For 10 crystals of space group Amm2, I give the volume per atom and effective hole mass below. These are calculated values, obtained with PBE as implemented in the unnamed plane-wave code.

| crystal | volume per atom (Å³) | hole mass (mₑ) |
|---|---|---|
| MgBe3O4 | 8.6 | 1.30 |
| Be3HgO4 | 10.1 | 1.07 |
| Sc6AlGa3N10 | 10.8 | 0.31 |
| KLuTi2O6 | 12.2 | 1.57 |
| Zr2TiPb3O9 | 14.3 | 0.60 |
| CaHf2SnO6 | 14.4 | 1.76 |
| SrLa4PbO8 | 18.0 | 2.75 |
| ScBi3Se2O4 | 18.3 | 0.65 |
| Ba3CaZn2N4 | 21.5 | 0.76 |
| Ga4In4As3P5 | 24.6 | 0.07 |

- The volume per atom is largest for Ga4In4As3P5 and smallest for MgBe3O4, at 24.6 Å³ and 8.6 Å³ respectively.
- There is no evident trend connecting the effective hole mass with the volume per atom in these data.
- Averaged over the 7 crystals that contain oxygen, the volume per atom is 13.7 Å³, against 19.0 Å³ for the rest.

As is usual for PBE, volumes come out slightly large and densities slightly low.